The table lists the densities of states near the Fermi level of 6 crystals that contain lanthanum, calculated with r2SCAN+D3(BJ) in GPAW 26.7.0. All values refer to crystal structures that had been relaxed with PBEsol in an earlier step. The mean atomic mass is not a result of the calculations but follows directly from the chemical formula.

| crystal | structure | mean atomic mass (u) | DOS within 0.2 eV of the Fermi level (states/eV per atom) |
|---|---|---|---|
| LaBi3 | Cu3Au type | 191.46 | 0.52 |
| LaIn3 | Cu3Au type | 120.84 | 0.50 |
| LaGa2 | P6/mmm | 92.79 | 0.45 |
| LaC2 | I4/mmm | 54.31 | 0.31 |
| LaCu2Ge2 | I4/mmm | 82.25 | 0.27 |
| BaLaSi4 | P2/m | 64.76 | 0.45 |

Density of states near the Fermi level and mean atomic mass are positively correlated in this set: crystals whose density of states near the Fermi level is higher mostly have a higher mean atomic mass. This does not apply to every pair. LaC2 has a higher density of states near the Fermi level than LaCu2Ge2 (0.31 states/eV per atom and 0.27 states/eV per atom) and nevertheless a lower mean atomic mass (54.31 u and 82.25 u).